Calculated values of maximum gap near the Fermi level and maximum atomic spin moment are given below for 8 point defects in crystals that contain oxygen. All were obtained with HSE06@PBE in GPAW. The crystal structures had been relaxed beforehand with PBE.

\begin{tabular}{lrrrr}
\hline
crystal & crystal structure & defect & max. gap near the Fermi level (eV) & max. spin moment of an atom (μB) \\
\hline
MgZnW2O8 & P2 & N-doped, cell of 24 atoms & 2.37 & 0.24 \\
SiGeN2O & Cm & 16.7\% Bi & 2.37 & 0.19 \\
LaYNb2O8 & C2 & N-doped, cell of 24 atoms & 2.77 & 0.25 \\
Li2TaNbO6 & R3 & N-doped, cell of 40 atoms & 2.84 & 0.26 \\
HfSi2SnO8 & Cmm2 & N-doped, cell of 24 atoms & 3.06 & 0.29 \\
SiO2 & R32 & Bi-doped, cell of 27 atoms & 3.55 & 0.13 \\
ZrHfO4 & Pban & Bi-doped, cell of 24 atoms & 4.21 & 0.16 \\
Si3GeO8 & P-4 & Ga-doped, cell of 24 atoms & 4.48 & 0.26 \\
\hline
\end{tabular}

A clear connection between the maximum gap near the Fermi level and the maximum atomic spin moment is not apparent in these data.